## Longitudinal speed of sound, Debye temperature and refractive index of crystals that contain oxygen

Calculations with PBEsol in VASP gave longitudinal speed of sound, Debye temperature and refractive index for 6 crystals that contain oxygen, as tabulated below.

```
crystal           longitudinal speed of sound (km/s)  elastic Debye temperature (K)  long-wavelength refractive index
LuYSi2O7 (C2)                                    6.7                            498                               1.8
CaSb2O6 (P-31m)                                  5.8                            447                               1.9
MgIn2O4 (spinel)                                 6.1                            452                               2.0
Cd2SiGeO6 (R3)                                   6.3                            464                               2.1
MgZnMo2O8 (P2)                                   6.2                            436                               2.3
SiSn6O8 (F-43m)                                  3.7                            254                               2.4
```

- Crystals with a higher refractive index mostly have a lower Debye temperature.
- Compare Cd2SiGeO6 and CaSb2O6: Cd2SiGeO6 has the higher refractive index (2.1, 1.9), yet its Debye temperature of 464 K is higher than that of CaSb2O6, 447 K.
- The highest refractive index in the table belongs to SiSn6O8 at 2.4, the lowest to LuYSi2O7 at 1.8.